The table below lists the mean nearest-neighbour distance, elastic constant C11, elastic constant C12 and transverse speed of sound of 8 crystals that contain tin. All values were calculated with PET-OMat-S in UPET 0.3.1.

<table>
<tr><th>crystal</th><th>structure</th><th>mean nearest-neighbour distance (Å)</th><th>C11 (GPa)</th><th>C12 (GPa)</th><th>transverse speed of sound (km/s)</th></tr>
<tr><td>Si4SnC5</td><td>P3m1</td><td>1.913</td><td>391.50</td><td>81.07</td><td>6.006</td></tr>
<tr><td>MgCuSn</td><td>half-Heusler</td><td>2.699</td><td>106.08</td><td>49.82</td><td>2.297</td></tr>
<tr><td>Si12SnC3</td><td>P3m1</td><td>2.110</td><td>149.26</td><td>48.34</td><td>4.341</td></tr>
<tr><td>CoAgAu4Sn6</td><td>P3m1</td><td>2.764</td><td>86.44</td><td>60.73</td><td>1.397</td></tr>
<tr><td>Lu5Sn3</td><td>P6_3/mcm</td><td>3.052</td><td>146.19</td><td>45.72</td><td>2.235</td></tr>
<tr><td>CuPd2Sn</td><td>P3m1</td><td>2.662</td><td>107.48</td><td>89.41</td><td>1.436</td></tr>
<tr><td>HfSn5N8</td><td>I-4</td><td>2.063</td><td>120.37</td><td>88.33</td><td>2.416</td></tr>
<tr><td>Fe2SnPbO6</td><td>R3</td><td>2.052</td><td>239.09</td><td>114.06</td><td>2.721</td></tr>
</table>

Among these crystals, the mean nearest-neighbour distance is largest for Lu5Sn3 and smallest for Si4SnC5, with values of 3.052 Å and 1.913 Å respectively. In most cases, a crystal whose transverse speed of sound is higher has a mean nearest-neighbour distance that is smaller. Not every crystal fits this picture. For MgCuSn the transverse speed of sound is 2.297 km/s, which is higher than the 1.436 km/s of CuPd2Sn, but for CuPd2Sn the mean nearest-neighbour distance is 2.662 Å, and that of MgCuSn, 2.699 Å, is larger.